**Computed change in volume per atom and density of states near the Fermi level of point defects in crystals that contain tin**

Here is a table of 11 point defects in crystals that contain tin with their change in volume per atom and density of states near the Fermi level, all calculated with HSE06 in the unnamed code.

```
crystal   crystal structure                      defect  change in volume (%)  DOS within 0.4 eV of the Fermi level (states/eV per atom)
V3Sn                  Pm-3n  Mo-doped, cell of 32 atoms                   0.4                                                      0.826
Ti2Sn              P6_3/mmc                    6.25% Sb                  -0.1                                                      0.545
CaRu4Sn6              I-42m  Ga-doped, cell of 33 atoms                  -0.5                                                      0.456
NiCuPdSn               Pmmm                      25% Ag                   1.5                                                      0.334
CoSn2                I4/mcm  Ni-doped, cell of 24 atoms                   0.6                                                      0.331
CuPd2Sn              P4/mmm                    12.5% Pb                   0.8                                                      0.320
AuSn              NiAs type                    12.5% Si                  -3.0                                                      0.310
PtSn2              fluorite  Ni-doped, cell of 24 atoms                  -1.3                                                      0.299
Au5Sn                   R32  Nb-doped, cell of 24 atoms                   0.0                                                      0.297
Sn                  diamond  Ni-doped, cell of 32 atoms                  -2.4                                                      0.236
CuSn2Sb3                 Cc  Pb-doped, cell of 36 atoms                   0.5                                                      0.067
```

Mo-doped V3Sn has the highest density of states near the Fermi level, at 0.826 states/eV per atom, while Pb-doped CuSn2Sb3 has the lowest, at 0.067 states/eV per atom. Comparing the change in volume per atom with the density of states near the Fermi level across the table, no obvious trend shows up.